This section collects band gaps for 6 crystals that contain iodine. The values are results of PBEsol+SOC calculations carried out with GPAW. Before these calculations, all structures were relaxed with PBEsol. The mean atomic mass listed in the table is not a calculated result. It follows directly from the chemical formula.

| crystal | structure | mean atomic mass (u) | band gap (eV) |
|---|---|---|---|
| Cs2SnI4Br2 | I4/mmm | 116.88 | 0.17 |
| CsKIBr | P4mm | 94.70 | 3.66 |
| MgScSe2I | I-4m2 | 70.82 | 1.62 |
| SrLi4Se2I2 | P4/mmm | 58.57 | 1.93 |
| Cs2SnI4Cl2 | I4/mmm | 107.00 | 0.36 |
| Cs2SnI4BrCl | I4mm | 111.94 | 0.25 |

When the crystals are compared pairwise, the one with the higher mean atomic mass mostly has the smaller band gap. An exception is found in CsKIBr and MgScSe2I. The mean atomic mass is 94.70 u for CsKIBr and 70.82 u for MgScSe2I, so CsKIBr has the higher mean atomic mass, while its band gap, 3.66 eV, is larger than that of MgScSe2I, 1.62 eV. The largest band gap in the table belongs to CsKIBr, at 3.66 eV, and the smallest to Cs2SnI4Br2, at 0.17 eV. Averaged over the 3 crystals that contain tin, the band gap is 0.26 eV. For the remaining crystals the average is 2.40 eV.